The effective hole mass and band gap of crystals that contain oxygen

In this example, CP2K and PBE were used to calculate the effective hole mass and band gap for 8 crystals that contain oxygen, and the results are collected in the table below. As a preparation step, all crystal structures were relaxed with PBEsol. Unlike the other columns, the mean atomic mass comes from the formula alone, not from the calculations.

```
crystal	hole mass (mₑ)	band gap (eV)	mean atomic mass (u)
YNbO4 (P-4m2)	1.4	1.69	41
SrCa2Ti3O9 (Amm2)	1.2	2.10	30
TiSnPb2O6 (Fm-3m)	0.5	2.53	68
HfTiPb2O6 (R3m)	0.6	2.56	74
Nb2Te2O9 (Fdd2)	1.5	2.84	45
Y3SbO6 (R3)	2.2	3.09	48
Sc3TaO7 (C222_1)	1.9	3.45	39
YScTaNbO8 (P2)	2.3	3.76	45
```

Among these crystals, YScTaNbO8 has the largest band gap (3.76 eV). The smallest value, 1.69 eV, is found for YNbO4. One trend stands out: when the band gap is larger, the effective hole mass is in most cases larger too. Looking closely, TiSnPb2O6 and YNbO4 do not fit the pattern. The band gap is 2.53 eV for TiSnPb2O6 and 1.69 eV for YNbO4, while the effective hole mass is 0.5 mₑ for TiSnPb2O6 and 1.4 mₑ for YNbO4, so the effective hole mass of TiSnPb2O6 is smaller.